## Crystals that contain gold: mean nearest-neighbour distance and density of states near the Fermi level

The table below lists the mean nearest-neighbour distance and density of states near the Fermi level of 12 crystals that contain gold. All values were calculated with vdW-DF-cx in SIESTA.

```
crystal             mean nearest-neighbour distance (Å)  DOS within 0.2 eV of the Fermi level (states/eV per atom)
Ni5AuSn2 (Amm2)                                  2.5699                                                      0.652
Cu2AgAu (P3m1)                                   2.6005                                                      0.290
Au2SnPbS5 (P3m1)                                 2.6257                                                      0.533
Cu3Au (Cu3Au type)                               2.6424                                                      0.284
CuAu (CsCl type)                                 2.6584                                                      0.296
CoAuSn8 (C222)                                   2.7207                                                      0.450
AlAu2 (I4/mmm)                                   2.7420                                                      0.229
Hf2Al3Au (R-3m)                                  2.7753                                                      0.701
AuHgPd2 (Heusler)                                2.7856                                                      0.284
Zr3Au (Pm-3n)                                    2.8129                                                      1.033
AuPd (R-3m)                                      2.8225                                                      0.609
CuAu2Sn (Pmm2)                                   2.8272                                                      0.287
```

If you compare the density of states near the Fermi level with the mean nearest-neighbour distance, no clear pattern shows up in this table. The largest mean nearest-neighbour distance belongs to CuAu2Sn (2.8272 Å), and the smallest to Ni5AuSn2 (2.5699 Å).